The density and mean nearest-neighbour distance of 12 crystals that contain magnesium are given in the table below. None of these values is measured: each was calculated with SevenNet-0 in SevenNet.

```
crystal      structure  density (g/cm³)  mean nearest-neighbour distance (Å)
NaMgAs          P4/nmm            2.889                                 2.81
MgMnNi4Sn2      P4/mmm            8.042                                 2.63
MgHg3Se2S2        Amm2            6.293                                 2.58
Mg2SeS           P-4m2            2.649                                 2.51
MgPb2F6          P-3m1            6.559                                 2.29
Mg2ZnCd3O6        P2/m            6.146                                 2.13
Mg5Cd2O7        I4/mmm            4.909                                 2.12
MgZnCd2O4          R3m            5.379                                 2.05
Mg2Zn3Cd2O7        R3m            5.069                                 2.02
MgF2            rutile            3.055                                 2.01
MgAl2O4           Imma            3.524                                 1.86
MgGe2O5            P-1            4.914                                 1.84
```

The density is highest for MgMnNi4Sn2, at 8.042 g/cm³, and lowest for Mg2SeS, at 2.649 g/cm³. I could not find a clear connection between the mean nearest-neighbour distance and the density in these results. It should be remembered that these calculations cannot tell us whether every one of these crystals can be made. Some are known only on paper.